# Substitution energy, change in volume per atom and distance to the site's neighbours of point defects in crystals that contain nitrogen

Below are 13 point defects in crystals that contain nitrogen. The columns give their substitution energy, change in volume per atom and distance to the site's neighbours. These values come from PBEsol calculations in the unnamed plane-wave code.

```
crystal     crystal structure                      defect  substitution energy (eV)  change in volume (%)  mean distance to neighbours (Å)
Li5NCl2                  R-3m  Si-doped, cell of 32 atoms                     3.530                 9.536                           2.3936
BN                   wurtzite  Se-doped, cell of 48 atoms                    13.871                 5.273                           1.9760
Al2Ga4As5N                 Pm  Sn-doped, cell of 24 atoms                     0.940                 2.405                           2.5659
AlN               zinc blende  Te-doped, cell of 54 atoms                     8.528                 2.402                           2.1902
Sc2GaInN4              P2_1/m  Cd-doped, cell of 32 atoms                     2.480                 1.969                           2.2988
AlGaPN                    R3m  Se-doped, cell of 28 atoms                    -0.323                 1.667                           2.4137
Sc3Ga2InN6                 Cm   C-doped, cell of 24 atoms                     3.890                 1.016                           2.2281
Al4Ga2P3N3               P3m1  In-doped, cell of 48 atoms                     1.208                 0.834                           2.4251
Ge3N4                    P31c  Al-doped, cell of 28 atoms                    -0.778                 0.323                           1.8548
YZrN2                    R-3m  Hf-doped, cell of 28 atoms                    -0.020                -0.233                           2.2580
AcN                  wurtzite  Ba-doped, cell of 36 atoms                     1.654                -0.307                           2.6959
Hf5N4                    R-3m  Ta-doped, cell of 36 atoms                     1.633                -0.495                           2.2434
MoN                   WC type  Cr-doped, cell of 36 atoms                    -0.296                -0.892                           2.1413
```

No clear link between the distance to the site's neighbours and the substitution energy appears in this table. Of all crystals here, Ba-doped AcN has the largest distance to the site's neighbours. Its value is 2.6959 Å. The smallest distance to the site's neighbours is that of Al-doped Ge3N4, at 1.8548 Å. We treat neutral defects only. Atoms are exchanged with the pure elements in the energies given.